**Data for crystals of space group Pm: density and volume per atom**

The table below lists the density and volume per atom of 10 crystals of space group Pm, as calculated with PET-MAD-S 1.6+D3(BJ) in UPET 0.3.1.

```
crystal        density (g/cm³)  volume per atom (Å³)
CdHg3O4                 10.651                  15.2
Bi3SbTe4Se2              7.314                  32.2
Sc2InBiTe6               6.296                  31.1
In2SeS                   5.097                  27.7
ZnCd3SeS3                4.946                  24.2
Mo4Te2Se3S3              6.502                  20.7
Bi3SbTe3Se3              7.266                  31.3
K2TaNbO6                 5.818                  12.8
MgCd7Te2Se2S4            5.075                  27.7
Ta3NbO10                 6.855                  13.8
```

Of the crystals listed, Bi3SbTe4Se2 has the largest volume per atom, at 32.2 Å³, and K2TaNbO6 the smallest, at 12.8 Å³. The volume per atom and the density do not appear to be related in any clear way here. The density is obtained as the mean atomic mass divided by the volume per atom. With the mass in u and the volume in Å³, the quotient is multiplied by 1.6605 to give g/cm³.